### Density and mean nearest-neighbour distance of crystals of three elements

The values below are calculated, not measured. They give the density and mean nearest-neighbour distance of 7 crystals of three elements, from SevenNet-0+D3(BJ) runs in SevenNet. The calculations do not give the mean atomic mass. We obtain it from the formula.

| crystal | structure | density (g/cm³) | mean atomic mass (u) | mean nearest-neighbour distance (Å) |
|---|---|---|---|---|
| HfGeO4 | I4_1/a | 8.4 | 53 | 1.85 |
| GaCuO2 | Pna2_1 | 5.8 | 41 | 1.89 |
| PbTiO3 | cubic perovskite | 8.2 | 61 | 2.14 |
| BaTiO3 | P6_3/mmc | 5.8 | 47 | 2.15 |
| Sb8Se3S9 | Pm | 5.3 | 75 | 2.60 |
| Rb2SnBr6 | Fm-3m | 4.2 | 85 | 2.89 |
| GdPtBi | half-Heusler | 12.4 | 187 | 2.90 |

The table shows a trend. When the mean nearest-neighbour distance is larger, the mean atomic mass is mostly higher too. Among the departures from this tendency is GaCuO2. Its mean nearest-neighbour distance of 1.89 Å exceeds the 1.85 Å of HfGeO4, whereas its mean atomic mass (41 u) is lower than the 53 u found for HfGeO4. Rb2SnBr6 and GdPtBi are close in mean nearest-neighbour distance, with 2.89 Å and 2.90 Å. In mean atomic mass they are far apart, at 85 u and 187 u.